Listed here are 8 crystals of space group Cmmm together with their Fermi velocity and density of states near the Fermi level. The values were computed with LDA in VASP.

| crystal | mean Fermi velocity (×10⁵ m/s) | DOS within 0.2 eV of the Fermi level (states/eV per atom) |
|---|---|---|
| AgW | 5.8 | 0.63 |
| Ag3Pd | 8.9 | 0.30 |
| AgAuSb2 | 12.1 | 0.39 |
| TiRe | 4.8 | 0.94 |
| ZrTa | 4.4 | 1.61 |
| ZrV | 3.7 | 1.65 |
| ZrSi | 4.9 | 0.46 |
| ZrNb | 4.4 | 1.68 |

The highest density of states near the Fermi level in the table is that of ZrNb, at 1.68 states/eV per atom, and the lowest is that of Ag3Pd, at 0.30 states/eV per atom. A higher density of states near the Fermi level mostly goes together with a lower Fermi velocity in this table. Compared with ZrSi, AgW has a higher density of states near the Fermi level, 0.63 states/eV per atom against 0.46 states/eV per atom. Its Fermi velocity, however, is higher: 5.8 ×10⁵ m/s against 4.9 ×10⁵ m/s.